Computed volume per atom, band gap and formation energy across crystals that contain caesium

We report here the volume per atom, band gap and formation energy of 13 crystals that contain caesium. Each value comes from a PW91 calculation run in SIESTA.

```
crystal              structure  volume per atom (Å³)  band gap (eV)  formation energy (eV/atom)
Cs2ZrF6                  P-3m1                19.623           6.83                      -3.735
Cs2CaHgF6                Fm-3m                19.464           3.71                      -2.989
Cs2AuPtF6                Fm-3m                18.609           0.00                      -1.946
CsPbCl3       cubic perovskite                37.503           2.16                      -1.737
Cs2Sn2Br3Cl3             P-4m2                38.987           0.88                      -1.539
Cs2Ge2Br3Cl3             P-4m2                33.556           0.91                      -1.426
Cs2HgPdCl6              I4/mmm                31.304           0.88                      -1.371
Cs2SiSnO4                P-3m1                17.206           0.00                      -1.293
Cs2HgPdI3Cl3              Fmm2                38.057           0.93                      -1.200
Cs2HgPdI5Cl               Fmm2                41.684           0.74                      -1.112
CsKY2Cd2N4               I-42m                24.076           0.26                      -0.578
CsK2                  P6_3/mmc                72.127           0.00                      -0.045
CsBa2                 P6_3/mmc                65.992           0.00                       0.144
```

When the crystals are compared pairwise, the one with the larger band gap mostly has the lower formation energy. Against this trend, Cs2HgPdI3Cl3 has a larger band gap than Cs2AuPtF6 (0.93 eV versus 0.00 eV), and still the formation energy of Cs2HgPdI3Cl3 is higher: -1.200 eV/atom against -1.946 eV/atom. The 3 crystals that contain fluorine have a mean band gap of 3.51 eV, the others one of 0.68 eV. Whether each of these crystals can be made is not answered by calculations of this type, and some exist only on paper.